Point defects in crystals that contain silicon: change in volume per atom, substitution energy and distance to the site's neighbours

Here are 12 point defects in crystals that contain silicon with their change in volume per atom, substitution energy and distance to the site's neighbours. These values come from MACE-MPA-0 calculations run in MACE.

```
crystal     crystal structure                                                             defect  change in volume (%)  substitution energy (eV)  mean distance to neighbours (Å)
Si3N4                  P6_3/m                                         Pd-doped, cell of 42 atoms                   1.9                       8.4                           1.9646
Si3GeO8                   P-4                                         Sb-doped, cell of 24 atoms                   5.1                       5.8                           1.9646
CoSi                    P2_13                                         In-doped, cell of 32 atoms                   3.6                       4.8                           2.6622
SiC                      P3m1                                         Ge-doped, cell of 70 atoms                   2.3                       4.4                           2.2399
V6Ni16Si7               Fm-3m                                         Sb-doped, cell of 29 atoms                   3.7                       2.7                           2.3752
Si3Sn3N8                  P-6                                          S-doped, cell of 28 atoms                   5.5                       1.9                           2.1302
Si2GeSn                 P-4m2  Bi-doped, +2% biaxial strain in the (001) plane, cell of 32 atoms                   0.3                       0.7                           2.6932
W3MoSi8                  P2/m                                         Al-doped, cell of 24 atoms                   0.7                       0.3                           2.6405
TiCoSi                  P-62m                                         Fe-doped, cell of 27 atoms                   0.1                       0.1                           2.6348
Ru4Si3Ge                   R3                                         Ir-doped, cell of 32 atoms                   0.1                       0.0                           2.7382
Si4Ge3SnC2                 Cm                                          P-doped, cell of 30 atoms                  −0.8                      −0.7                           2.3677
Si5C                     P2/m                                          B-doped, cell of 24 atoms                   0.4                      −1.2                           1.7105
```

Looking down the columns, crystals with a larger change in volume per atom usually also show a higher substitution energy. S-doped Si3Sn3N8 and Pd-doped Si3N4 go against the trend. The change in volume per atom is larger for S-doped Si3Sn3N8 (5.5 % versus 1.9 %), but the substitution energy of S-doped Si3Sn3N8 (1.9 eV) is lower than that of Pd-doped Si3N4 (8.4 eV). Of all the entries, B-doped Si5C has the lowest substitution energy (−1.2 eV), while Pd-doped Si3N4 has the highest (8.4 eV). These are neutral defects, with energies given for exchange of atoms with the pure elements.